Below are 7 phosphorus vacancies in crystals that contain phosphorus with their outward shift of the neighbours, maximum shift of a host atom and defect formation energy. Each value was computed in SevenNet 0.13.0 at the SevenNet-0+D3(BJ) level.

```
crystal      crystal structure                                                                                              defect  mean outward shift of neighbours (Å)  max. shift of a host atom (Å)  defect formation energy (eV)
AlGaPN                    P3m1         P vacancy (next to 1 Al and 3 Ga), −1% biaxial strain in the (0001) plane, cell of 31 atoms                                -0.229                          0.437                          0.62
Al2InAsP2                 P3m1                                                 P vacancy (next to 3 Al and 1 In), cell of 23 atoms                                -0.286                          1.186                          2.96
AlGaInP3                    Cm  P vacancy (next to 1 Al, 1 Ga and 2 In), +1.6% biaxial strain in the (100) plane, cell of 35 atoms                                -0.320                          0.467                          2.41
Al5GaP6                   C222                                                 P vacancy (next to 3 Al and 1 Ga), cell of 23 atoms                                -0.325                          0.517                          3.51
Al5As3P2                   R3m                                                           P vacancy (site 1 of 2), cell of 39 atoms                                -0.326                          0.807                          3.74
AlGaIn2AsP3               Amm2                                           P vacancy (next to 1 Al, 1 Ga and 2 In), cell of 31 atoms                                -0.334                          0.528                          2.31
In2AsP                    P3m1                                                                         P vacancy, cell of 35 atoms                                -0.455                          0.481                          1.55
```

In most cases, where the maximum shift of a host atom is larger, the defect formation energy is higher. Compare the P vacancy in Al2InAsP2 and the P vacancy in Al5GaP6. The P vacancy in Al2InAsP2 has the larger maximum shift of a host atom, 1.186 Å against 0.517 Å. Its defect formation energy, 2.96 eV, is still lower than the 3.51 eV of the P vacancy in Al5GaP6. Split the table by whether the crystals contain gallium. The 4 that do have a mean maximum shift of a host atom of 0.487 Å. The others have 0.825 Å.